Density of states near the Fermi level and defect formation energy of zirconium vacancies

For 13 zirconium vacancies, the density of states near the Fermi level and defect formation energy were calculated with PBEsol using VASP, and the results are given below.

```
crystal	crystal structure	defect	DOS within 0.4 eV of the Fermi level (states/eV per atom)	defect formation energy (eV)
ZrHfAl2Ni2	P-62m	Zr vacancy, cell of 35 atoms	0.590	3.6
Zr4WC5	R-3m	Zr vacancy (site 2 of 2), cell of 29 atoms	0.394	9.5
Zr3O	P6_322	Zr vacancy, cell of 23 atoms	0.767	2.8
Zr6CN5	P-3m1	Zr vacancy (site 2 of 3), cell of 35 atoms	0.258	3.9
Zr5HfN6	C2/m	Zr vacancy (site 2 of 3), cell of 23 atoms	0.258	3.3
ZrTa2C3	Immm	Zr vacancy, cell of 29 atoms	0.255	5.9
MgZrInC	P-6m2	Zr vacancy, cell of 31 atoms	0.405	5.7
Zr3HfN4	C2/m	Zr vacancy (site 1 of 3), cell of 31 atoms	0.251	3.1
ZrTi2N3	I4/mmm	Zr vacancy, cell of 29 atoms	0.337	3.7
Zr3Hf3CN5	P2/m	Zr vacancy (next to 6 N), cell of 23 atoms	0.213	3.2
ZrHf2CN2	P3m1	Zr vacancy, cell of 23 atoms	0.159	5.0
ZrTaC2	C2/m	Zr vacancy, cell of 31 atoms	0.236	6.6
ZrMoN2	P-6m2	Zr vacancy, cell of 35 atoms	0.292	1.6
```

At 9.5 eV, the defect formation energy of the Zr vacancy in Zr4WC5 is the highest in the table. The lowest is that of the Zr vacancy in ZrMoN2, at 1.6 eV. No clear connection between the defect formation energy and the density of states near the Fermi level appears in these data. The mean defect formation energy is 5.7 eV for the 7 crystals that contain carbon and 3.0 eV for the others.

Each defect is neutral, and its energy assumes that atoms are exchanged with the pure elements.